For 14 crystals of space group P3m1 that contain bismuth, the table gives the lattice parameter a and Young's modulus as calculated with MACE-MPA-0 in MACE 0.3.16.

| crystal | a (Å) | Young's modulus (GPa) |
|---|---|---|
| MgGeBiN | 3.864 | 30.27 |
| CuAgSnBi | 4.397 | 43.31 |
| InCuSnBi | 4.496 | 28.04 |
| AlGa5BiAs5 | 4.103 | 66.43 |
| ZnInNiBi | 4.362 | 65.71 |
| SrMgCuBi2 | 4.643 | 17.68 |
| CuAuSnBi | 4.423 | 48.67 |
| AuPd3SnBi | 4.703 | 28.42 |
| TiMnBiAs | 3.829 | 104.29 |
| AuPdSnBi | 4.388 | 50.82 |
| GaInBiP | 4.323 | 29.75 |
| NiAuSnBi | 4.305 | 76.27 |
| HgSiBiN | 3.981 | 34.62 |
| FeMoBiP | 3.271 | 116.08 |

The largest lattice parameter a belongs to AuPd3SnBi (4.703 Å), the smallest lattice parameter a to FeMoBiP (3.271 Å). The Young's modulus tends to fall as the lattice parameter a rises.

Compare ZnInNiBi with MgGeBiN: the lattice parameter a is 4.362 Å and 3.864 Å, so ZnInNiBi has the larger lattice parameter a. The Young's modulus of ZnInNiBi (65.71 GPa) is nevertheless higher than that of MgGeBiN (30.27 GPa). MgGeBiN and TiMnBiAs have nearly the same lattice parameter a (3.864 Å and 3.829 Å) but clearly different values of Young's modulus (30.27 GPa and 104.29 GPa). For the 6 crystals that contain tin, the lattice parameter a averages 4.452 Å, compared with 4.047 Å for all others.